This table lists the net spin moment per atom, density of states near the Fermi level, formation energy and degree of spin polarisation near the Fermi level of 9 crystals of space group I4/mmm that contain palladium, as calculated with PBE in Quantum ESPRESSO 7.5.

```
crystal,net moment per atom (μB),DOS within 0.2 eV of the Fermi level (states/eV per atom),formation energy (eV/atom),degree of spin polarisation (%)
FePd3,1.016,0.711,-0.11,45
Fe3Pd2,1.774,0.682,-0.06,57
Ni5Pd3,0.587,1.656,0.04,81
Co2Pd,1.293,0.907,0.04,64
Ni2Pd,0.559,1.663,0.03,78
Fe2Pd3,1.456,0.985,-0.04,73
MnPd4,0.873,1.151,-0.12,20
Fe4Pd,2.249,0.902,0.00,68
Ni3Pd2,0.533,1.592,0.03,72
```

Formation energy averages 0.03 eV/atom among the 3 crystals that contain nickel and -0.05 eV/atom among the others. Where the formation energy is higher, the degree of spin polarisation near the Fermi level tends to be higher too. Co2Pd and Fe2Pd3 go against this tendency. The formation energy of Co2Pd is higher (0.04 eV/atom against -0.04 eV/atom), but its degree of spin polarisation near the Fermi level is lower (64 % against 73 %).